# Films with (010) faces that contain germanium: density of states near the Fermi level, surface energy and mean nearest-neighbour distance

The density of states near the Fermi level, surface energy and mean nearest-neighbour distance given here for 14 films with (010) faces that contain germanium came from PBE calculations run in VASP.

| crystal | crystal structure | film | DOS within 0.2 eV of the Fermi level (states/eV per atom) | surface energy (J/m²) | mean nearest-neighbour distance (Å) |
|---|---|---|---|---|---|
| VW2Si4Ge2(010) | Fmmm | 12.0 Å | 0.629 | 1.93 | 2.5745 |
| CoNiGe2(010) | Pmc2_1 | 17.9 Å | 0.392 | 1.75 | 2.3356 |
| CoNiSiGe(010) | P2_1/m | 9.7 Å | 0.498 | 1.73 | 2.2669 |
| Ni3PdSiGe(010) | P2_1/m | 7.5 Å | 0.619 | 1.63 | 2.3575 |
| Ni2SiGe(010) | Pmn2_1 | 16.2 Å | 0.447 | 1.62 | 2.3279 |
| ZrTiGe2(010) | Amm2 | 3.9 Å | 1.261 | 1.60 | 2.6883 |
| Pt2SiGe(010) | Pmc2_1 | 18.2 Å | 0.386 | 1.58 | 2.4302 |
| HfTiGe2(010) | Amm2 | 7.7 Å | 0.786 | 1.58 | 2.6866 |
| ZrSiGe(010) | Fdd2 | 11.4 Å | 0.527 | 1.56 | 2.6390 |
| WSiGe(010) | Cmcm | 4.0 Å | 0.424 | 1.52 | 2.5192 |
| Ni2Ge(010) | Pnma | 7.7 Å | 0.660 | 1.51 | 2.3858 |
| TiPtGe2(010) | Pmc2_1 | 19.4 Å | 0.700 | 1.25 | 2.5594 |
| NiPtGe2(010) | P2_1/m | 5.5 Å | 0.558 | 1.22 | 2.3854 |
| NiPdGe2(010) | P2_1/m | 7.1 Å | 0.494 | 1.21 | 2.3845 |

At the two ends of the range of surface energy stood VW2Si4Ge2(010) with 1.93 J/m² and NiPdGe2(010) with 1.21 J/m². Across these crystals, the mean nearest-neighbour distance and the surface energy varied without any clear relation to each other. The 3 crystals that contain platinum had a mean surface energy of 1.35 J/m², the others one of 1.60 J/m².